# Results for crystals of space group I-42m that contain arsenic: formation energy, lattice parameter a and density

Calculated formation energy, lattice parameter a and density (method PBEsol, code VASP) are tabulated for 11 crystals of space group I-42m that contain arsenic.

| crystal | formation energy (eV/atom) | a (Å) | density (g/cm³) |
|---|---|---|---|
| In2CdSiAs4 | -0.141 | 5.9862 | 5.360 |
| In4SbAsP2 | -0.141 | 6.0886 | 5.276 |
| ZnBeSn2As4 | -0.151 | 5.7674 | 5.405 |
| ZnBeSi2As4 | -0.160 | 5.4210 | 4.468 |
| In4As3P | -0.195 | 6.0387 | 5.396 |
| Ga2CdSiAs4 | -0.197 | 5.7650 | 5.175 |
| ZnAl2SiAs4 | -0.295 | 5.6417 | 4.188 |
| B4AsP3 | -0.329 | 4.5838 | 3.641 |
| Ga4AsP3 | -0.380 | 5.4906 | 4.483 |
| KAg2AsO4 | -1.028 | 5.8918 | 5.426 |
| KTl2AsO4 | -1.240 | 6.7021 | 6.319 |

KTl2AsO4 has the largest lattice parameter a in the table (6.7021 Å), and B4AsP3 has the smallest lattice parameter a (4.5838 Å). A larger lattice parameter a mostly goes with a higher density. In4SbAsP2 and ZnBeSn2As4 do not follow this: In4SbAsP2 has the larger lattice parameter a (6.0886 Å against 5.7674 Å), but its density is lower (5.276 g/cm³ against 5.405 g/cm³). Synthesisability is outside the scope of these calculations, and some entries are hypothetical.